The following 8 crystals of space group P6_3/mmc that contain oxygen are shown with band gaps. The calculations used PBE and were run in GPAW. The crystal structures used here were relaxed beforehand with PBEsol. The mean atomic mass is not a calculated result. It follows from the formula. Calculated with PBE, band gaps usually come out smaller than in measurement.

```
crystal   mean atomic mass (u)  band gap (eV)
YAlO3                    32.78            3.7
TiO2                     26.62            3.4
Mg4Ga2O7                 26.82            2.7
ScBiO3                   60.39            1.7
Zn2Ga2O5                 38.91            1.1
Zn2In2O5                 48.93            0.8
InAgO2                   63.67            0.3
TiAlO3                   24.57            0.0
```

The band gap ranges from 0.0 eV for TiAlO3 to 3.7 eV for YAlO3. No clear link between band gap and mean atomic mass appears in these data.